**The calculated lattice parameter c and minimum direct gap of a set of crystals of space group I-4 that contain arsenic**

Here are 7 crystals of space group I-4 that contain arsenic, each with its lattice parameter c and minimum direct gap as calculated using HSE06 in the unnamed code.

```json
[
  {"crystal": "MgBePb2As4", "c (Å)": 12.034, "minimum direct gap (eV)": 0.378},
  {"crystal": "Zn2GeSnAs4", "c (Å)": 11.512, "minimum direct gap (eV)": 0.826},
  {"crystal": "MgBeGe2As4", "c (Å)": 11.179, "minimum direct gap (eV)": 1.516},
  {"crystal": "Be2GeSnAs4", "c (Å)": 11.062, "minimum direct gap (eV)": 1.604},
  {"crystal": "ZnCdSi2As4", "c (Å)": 10.976, "minimum direct gap (eV)": 1.661},
  {"crystal": "MgBeSi2As4", "c (Å)": 10.883, "minimum direct gap (eV)": 1.783},
  {"crystal": "BeCdSi2As4", "c (Å)": 10.926, "minimum direct gap (eV)": 1.844}
]
```

BeCdSi2As4 has the largest minimum direct gap in the table, 1.844 eV, and MgBePb2As4 the smallest minimum direct gap, 0.378 eV. On the whole, crystals with a larger minimum direct gap have a smaller lattice parameter c, though the rule is not strict. The trend is not without exceptions. The minimum direct gap of BeCdSi2As4 is larger than that of MgBeSi2As4, 1.844 eV compared with 1.783 eV, but the lattice parameter c of BeCdSi2As4 is larger: 10.926 Å against 10.883 Å. The 3 crystals that contain silicon have a mean minimum direct gap of 1.763 eV, against 1.081 eV for the rest.